Crystals of space group R3 that contain antimony, formation energy, density and mean nearest-neighbour distance from calculation

We report calculated formation energy, density and mean nearest-neighbour distance for 12 crystals of space group R3 that contain antimony. Calculations used PBEsol in VASP. Unlike the other columns, the mean atomic mass follows from the chemical formula rather than from calculation.

| crystal | mean atomic mass (u) | formation energy (eV/atom) | density (g/cm³) | mean nearest-neighbour distance (Å) |
|---|---|---|---|---|
| RhIr3Sb4Se4 | 124 | -0.5166 | 10.4 | 2.55 |
| PbSb2O6 | 61 | -1.2594 | 6.8 | 2.06 |
| Ag6SbPSe6 | 91 | -0.0618 | 6.5 | 2.50 |
| Ga3SbO6 | 43 | -1.6821 | 6.5 | 1.98 |
| AlGa7Sb2As6 | 76 | -0.1568 | 5.7 | 2.47 |
| GeSb2O6 | 46 | -1.3064 | 5.6 | 1.98 |
| SnSb2O6 | 51 | -1.3460 | 5.6 | 2.04 |
| Li2Sb2Te3O3 | 69 | -0.9585 | 5.5 | 2.35 |
| AlIn6Sb7 | 112 | -0.0759 | 5.5 | 2.77 |
| Ga5SbAs4P2 | 69 | -0.1449 | 5.0 | 2.41 |
| SrSiSb | 79 | -0.3617 | 4.5 | 2.76 |
| TiCdSb2S6 | 60 | -0.6107 | 4.5 | 2.48 |

A higher mean atomic mass is mostly accompanied by a larger mean nearest-neighbour distance. Li2Sb2Te3O3 deviates from this trend: its mean atomic mass (69 u) exceeds that of TiCdSb2S6 (60 u), yet its mean nearest-neighbour distance (2.35 Å) is smaller than that of TiCdSb2S6 (2.48 Å). PbSb2O6 and TiCdSb2S6 have nearly equal mean atomic mass (61 u and 60 u) but clearly different mean nearest-neighbour distance (2.06 Å and 2.48 Å).